The values in the following table, the net spin moment per atom, density and lattice parameter a of 10 crystals of space group P3m1, were obtained from PBE+D3(BJ) calculations in GPAW. Calculations of this kind do not tell us whether all of these crystals can actually be made, and some of them exist only on paper.

```
crystal    net moment per atom (μB)  density (g/cm³)  a (Å)
VPbSe3S                       0.190             6.60   3.68
V2Pt2Se7S                     0.210             7.56   3.60
Re2Te3Se                      0.183            10.02   3.52
ZrV2Se5S                      0.220             5.67   3.47
Ti2VSe4S2                     0.109             5.08   3.39
Nb3VSe4S4                     0.086             5.52   3.33
TiReMo2S8                     0.029             5.43   3.20
NbVW2S8                       0.079             6.08   3.19
VW3Se2S6                      0.065             7.43   3.18
VWMo2S8                       0.066             5.53   3.15
```

Of the crystals in the table, VPbSe3S has the largest lattice parameter a, at 3.68 Å, while VWMo2S8 has the smallest, at 3.15 Å. Crystals with a larger net spin moment per atom tend to have a larger lattice parameter a as well.

One exception is ZrV2Se5S, which has a larger net spin moment per atom than VPbSe3S (0.220 μB against 0.190 μB) but a smaller lattice parameter a (3.47 Å against 3.68 Å). VWMo2S8 and TiReMo2S8 also go against the tendency. With 0.066 μB for VWMo2S8 and 0.029 μB for TiReMo2S8, VWMo2S8 has the larger net spin moment per atom, and yet its lattice parameter a of 3.15 Å is smaller than that of TiReMo2S8 at 3.20 Å. Among the crystals, 3 contain tungsten. Their lattice parameter a averages 3.17 Å, while that of the others averages 3.46 Å.